We calculate the c-axis product of resistivity and mean free path, minimum optical phonon frequency, maximum zone-centre phonon frequency without LO shift and Drude plasma energy of 17 crystals that contain vanadium with PBEsol, using the unnamed plane-wave code, and collect the results in the table below.

<table>
<tr><th>crystal</th><th>structure</th><th>c-axis product of resistivity and mean free path (×10⁻¹⁶ Ω m²)</th><th>min. optical phonon at Γ (cm⁻¹)</th><th>max. phonon at Γ, no LO shift (cm⁻¹)</th><th>Drude plasma energy (eV)</th></tr>
<tr><td>Ta3VC2</td><td>P3m1</td><td>32.122</td><td>73.9</td><td>679</td><td>2.65</td></tr>
<tr><td>ZrVGe2</td><td>P4/mmm</td><td>13.459</td><td>76.7</td><td>310</td><td>3.13</td></tr>
<tr><td>TaV2MoGe2</td><td>P4mm</td><td>13.546</td><td>81.5</td><td>323</td><td>3.79</td></tr>
<tr><td>TaVSi2</td><td>P-6m2</td><td>10.047</td><td>83.3</td><td>502</td><td>3.59</td></tr>
<tr><td>VAu</td><td>P4/nmm</td><td>15.318</td><td>98.7</td><td>217</td><td>4.26</td></tr>
<tr><td>HfNbVN3</td><td>I4mm</td><td>164.090</td><td>100.9</td><td>703</td><td>6.62</td></tr>
<tr><td>TiVSi2</td><td>P4/mmm</td><td>11.082</td><td>101.8</td><td>443</td><td>3.51</td></tr>
<tr><td>TaVSi</td><td>P4/nmm</td><td>22.040</td><td>112.6</td><td>410</td><td>3.80</td></tr>
<tr><td>TaVGe</td><td>P3m1</td><td>15.665</td><td>121.4</td><td>298</td><td>3.59</td></tr>
<tr><td>TaVSi</td><td>P3m1</td><td>16.385</td><td>143.5</td><td>412</td><td>4.40</td></tr>
<tr><td>VWSi3Ge</td><td>P4mm</td><td>45.986</td><td>151.4</td><td>400</td><td>3.34</td></tr>
<tr><td>ZrVC2</td><td>P4/mmm</td><td>7.847</td><td>154.5</td><td>738</td><td>4.62</td></tr>
<tr><td>NbV3</td><td>P4/mmm</td><td>3.663</td><td>156.1</td><td>269</td><td>7.55</td></tr>
<tr><td>VWCO</td><td>R3m</td><td>51.738</td><td>186.4</td><td>785</td><td>4.90</td></tr>
<tr><td>NbVMo2</td><td>P4/mmm</td><td>5.987</td><td>192.8</td><td>284</td><td>8.09</td></tr>
<tr><td>V2B</td><td>CdI2 type</td><td>14.077</td><td>244.1</td><td>669</td><td>4.45</td></tr>
<tr><td>TiVC2</td><td>P4/mmm</td><td>8.036</td><td>292.2</td><td>692</td><td>5.08</td></tr>
</table>

The table shows a tendency for Drude plasma energy and minimum optical phonon frequency to rise together. Compare VAu with VWSi3Ge: VAu has the higher Drude plasma energy, 4.26 eV against 3.34 eV, while its minimum optical phonon frequency of 98.7 cm⁻¹ is lower than the 151.4 cm⁻¹ of VWSi3Ge. The 3 crystals that contain niobium have a mean Drude plasma energy of 7.42 eV, the others one of 3.94 eV. The Drude plasma energy of TaVSi (P3m1) (4.40 eV) is close to that of V2B (4.45 eV), while their minimum optical phonon frequencies differ clearly: 143.5 cm⁻¹ against 244.1 cm⁻¹. For Drude plasma energy, the values run between 2.65 eV for Ta3VC2 and 8.09 eV for NbVMo2.